This memo collects calculated lattice parameter c and formation energy for 9 crystals of space group I-42d that contain sulfur. The calculations were run with BEEF-vdW in VASP 6.6.1.

| crystal | c (Å) | formation energy (eV/atom) |
|---|---|---|
| TlAgS2 | 11.951 | -0.167 |
| CuBiS2 | 11.657 | -0.246 |
| GaAuS2 | 10.731 | -0.394 |
| InAgS2 | 11.488 | -0.484 |
| CuInS2 | 11.313 | -0.538 |
| AgGaS2 | 10.541 | -0.570 |
| GaCuS2 | 10.671 | -0.636 |
| LiGaS2 | 10.467 | -1.122 |
| ScCuS2 | 11.459 | -1.235 |

- The largest lattice parameter c in the table belongs to TlAgS2 (11.951 Å), and the smallest belongs to LiGaS2 (10.467 Å).
- In most cases, a larger lattice parameter c goes together with a higher formation energy.
- Compare ScCuS2 and AgGaS2: the lattice parameter c is larger for ScCuS2 (11.459 Å as opposed to 10.541 Å), yet the formation energy of ScCuS2 is lower, at -1.235 eV/atom against -0.570 eV/atom.
- The 4 crystals that contain gallium have a mean lattice parameter c of 10.602 Å. For the others, the mean is 11.574 Å.